The table below lists the mean nearest-neighbour distance and minimum optical phonon frequency of 10 crystals that contain aluminium, all calculated with r2SCAN in VASP 6.6.1.

```
crystal,structure,mean nearest-neighbour distance (Å),min. optical phonon at Γ (cm⁻¹)
AlGa2Au3O6,C2/m,1.98,103.2
InAlN2,R-3m,2.14,112.3
Al4SbAs2P,P-42m,2.45,93.0
Al3GaSb2As2,Pm,2.53,55.9
AlHgSbSe,R3m,2.55,28.1
AlIn3SbAs3,P3m1,2.63,33.6
AlAuSe2,P-3m1,2.66,-54.5
AlGa2Sb3,Imm2,2.66,59.5
YAl3,Cu3Au type,3.00,178.8
AlIn,P4/mmm,3.04,97.3
```

No crystal here goes above the mean nearest-neighbour distance of AlIn, which is 3.04 Å, or below that of AlGa2Au3O6, which is 1.98 Å. For these crystals, the minimum optical phonon frequency and the mean nearest-neighbour distance appear to vary independently of each other. A quick reminder about the phonon frequencies listed here: a negative entry marks an imaginary frequency, and that tells us the structure is not stable in this form.